This table covers 6 crystals of space group Cm that contain molybdenum. Its columns give the density, lattice parameter b and mean nearest-neighbour distance, computed with EAM using LAMMPS.

```
crystal,density (g/cm³),b (Å),mean nearest-neighbour distance (Å)
TaW3Mo3,15.054,4.4993,2.731
TaWMo3,13.468,4.5020,2.732
Ta2WMo2,14.816,4.5432,2.736
TaW3Mo2,15.840,4.5005,2.736
TaW2Mo2,15.193,3.1831,2.746
Ta2W2Mo,16.539,4.5515,2.756
```

In the table, Ta2W2Mo has the highest density. That value is 16.539 g/cm³. At the other end sits TaWMo3, with 13.468 g/cm³. Now compare the mean nearest-neighbour distance with the density. Crystals whose mean nearest-neighbour distance is larger mostly have a higher density too. This is a tendency, not a strict rule. Compare TaWMo3 with TaW3Mo3. The mean nearest-neighbour distance is 2.732 Å for TaWMo3 and 2.731 Å for TaW3Mo3. The density is 13.468 g/cm³ for TaWMo3 and 15.054 g/cm³ for TaW3Mo3. So here the trend breaks, since the density of TaWMo3 is lower.